## Computed band gap, ionisation energy and electron affinity of some films that contain gallium

Here we compare 13 films that contain gallium by their band gap, ionisation energy and electron affinity. The values are not measured but calculated, with PBEsol in Quantum ESPRESSO.

```
crystal              crystal structure                     film  band gap (eV)  ionisation energy (eV)  electron affinity (eV)
MgAlGaO4(11-20)                    R3m                    4.7 Å          2.824                    6.52                     3.7
Ga3P2N(10-10)                        –   10 Å, N at the surface          0.797                    5.03                     4.2
AlGaIn4N6(010)                      Cm                   10.2 Å          0.710                    5.27                     4.6
GaIn4P5(100)                      Imm2                    8.2 Å          1.227                    5.26                     4.0
Al4GaSb2P3(11-20)                  R3m                    4.1 Å          1.663                    5.51                     3.9
AlGa2In2P5(010)                   Imm2                    4.0 Å          1.601                    5.41                     3.8
GaAs(10-10)                          –  10 Å, As at the surface          0.976                    4.94                     4.0
Sc5Al3Ga2N10(11-20)                  –   8 Å, Ga at the surface          0.532                    3.78                     3.2
Ga2PN(100)                      Pmn2_1                    5.2 Å          1.519                    5.63                     4.1
Ga5InN6(10-10)                    P31m                    9.7 Å          1.486                    6.03                     4.5
Sr3GaN3(0001)                   P6_3/m                   13.4 Å          0.654                    3.50                     2.8
Al2GaInS6(010)                      Cm                    3.7 Å          1.416                    5.62                     4.2
Ga4InAs2P3(010)                     Cm                    5.9 Å          0.278                    5.18                     4.9
```

- There is a tendency for band gap and ionisation energy to go together: a larger band gap generally comes with a higher ionisation energy.
- The tendency has exceptions. One is Al4GaSb2P3(11-20), which has a larger band gap than Ga5InN6(10-10) (1.663 eV against 1.486 eV) but an ionisation energy of 5.51 eV, lower than the 6.03 eV of Ga5InN6(10-10).
- No crystal in the table exceeds MgAlGaO4(11-20) in ionisation energy, which reaches 6.52 eV there, and none falls below Sr3GaN3(0001), at 3.50 eV.